Computed maximum atomic spin moment and volume per atom of crystals that contain tellurium

Here are 7 crystals that contain tellurium with their maximum atomic spin moment and volume per atom, calculated with PBEsol using Quantum ESPRESSO 7.5. As for the mean atomic mass, that is taken from the formula rather than calculated.

```json
[
  {"crystal": "V2TeSe", "structure": "P-6m2", "max. spin moment of an atom (μB)": 1.71, "mean atomic mass (u)": 77, "volume per atom (Å³)": 18.61},
  {"crystal": "FeTe", "structure": "NiAs type", "max. spin moment of an atom (μB)": 1.82, "mean atomic mass (u)": 92, "volume per atom (Å³)": 17.81},
  {"crystal": "CdFeTeS", "structure": "Pmmm", "max. spin moment of an atom (μB)": 3.09, "mean atomic mass (u)": 82, "volume per atom (Å³)": 20.67},
  {"crystal": "MnCoTe2", "structure": "P-3m1", "max. spin moment of an atom (μB)": 3.38, "mean atomic mass (u)": 92, "volume per atom (Å³)": 18.69},
  {"crystal": "MnPtTe2", "structure": "Imm2", "max. spin moment of an atom (μB)": 3.41, "mean atomic mass (u)": 126, "volume per atom (Å³)": 21.13},
  {"crystal": "CrTe", "structure": "rock salt", "max. spin moment of an atom (μB)": 3.66, "mean atomic mass (u)": 90, "volume per atom (Å³)": 22.25},
  {"crystal": "MnCuTe2", "structure": "P4/mmm", "max. spin moment of an atom (μB)": 3.86, "mean atomic mass (u)": 93, "volume per atom (Å³)": 20.87}
]
```

Where the volume per atom is larger, the maximum atomic spin moment tends to be larger too. V2TeSe doesn't follow this. Its volume per atom is larger than that of FeTe (18.61 Å³ against 17.81 Å³), yet its maximum atomic spin moment, 1.71 μB, is smaller than the 1.82 μB of FeTe. The largest volume per atom belongs to CrTe (22.25 Å³), while FeTe has the smallest (17.81 Å³).